### Table of mean nearest-neighbour distances for crystals that contain gallium

The table lists the mean nearest-neighbour distances of 9 crystals that contain gallium, as calculated with PBE+D3 in CP2K 2026.2. The mean atomic mass column follows directly from the formula, not from the calculations.

| crystal | structure | mean atomic mass (u) | mean nearest-neighbour distance (Å) |
|---|---|---|---|
| Ga2AsP | P3m1 | 61.34 | 2.41 |
| La2AlGaO6 | R-3 | 47.05 | 2.03 |
| GaS | P-6m2 | 50.89 | 2.35 |
| AlGaIn2P4 | Pmm2 | 56.28 | 2.43 |
| AlGaIn2As2P2 | Pmm2 | 67.27 | 2.47 |
| AlGaO3 | R3c | 28.94 | 1.90 |
| Ga2SbAs | P3m1 | 84.03 | 2.54 |
| LuGaAsP | Pmm2 | 87.65 | 2.51 |
| CaGa2 | P6/mmm | 59.84 | 2.75 |

Crystals with a higher mean atomic mass tend to have a larger mean nearest-neighbour distance as well. This does not hold for AlGaIn2As2P2 and CaGa2. The mean atomic mass of AlGaIn2As2P2 is higher, 67.27 u against 59.84 u, while its mean nearest-neighbour distance is smaller, 2.47 Å against 2.75 Å. The mean nearest-neighbour distance ranges from 1.90 Å for AlGaO3 to 2.75 Å for CaGa2.